## Calculated mean nearest-neighbour distance, density and density of states near the Fermi level across crystals that contain germanium

For 12 crystals that contain germanium, the table gives the mean nearest-neighbour distance, density and density of states near the Fermi level that SIESTA yields at the LDA level. Whether all of these crystals can be made lies beyond what such calculations show, and some are known only on paper.

```
crystal                     mean nearest-neighbour distance (Å)  density (g/cm³)  DOS within 0.2 eV of the Fermi level (states/eV per atom)
NiSiGe (P6_3/mmc)                                          2.49              6.6                                                      0.748
VSiGe (F222)                                               2.49              6.4                                                      0.600
VGeSnC (P3m1)                                              2.17              6.2                                                      0.599
SrGeSe3 (cubic perovskite)                                 2.72              5.2                                                      0.515
BaGe (Cmcm)                                                2.99              5.7                                                      0.316
CaZnGeSb2 (P-6m2)                                          2.76              5.1                                                      0.307
Ni3PtSi3Ge (Pm)                                            2.31              8.6                                                      0.301
SrCu2Ge2 (I4/mmm)                                          2.58              6.8                                                      0.301
ZrTi3Si3Ge (Pm)                                            2.51              5.3                                                      0.287
CrGeTe2 (Pnnm)                                             2.83              6.5                                                      0.270
Pt4Si3Ge (Pm)                                              2.43             12.9                                                      0.232
SiGe6Sn3 (R3m)                                             2.51              5.3                                                      0.040
```

Sorting by the density of states near the Fermi level leaves the mean nearest-neighbour distance without any clear pattern. At 0.748 states/eV per atom, the density of states near the Fermi level of NiSiGe exceeds that of every other crystal here, and at 0.040 states/eV per atom, the density of states near the Fermi level of SiGe6Sn3 falls below all the rest.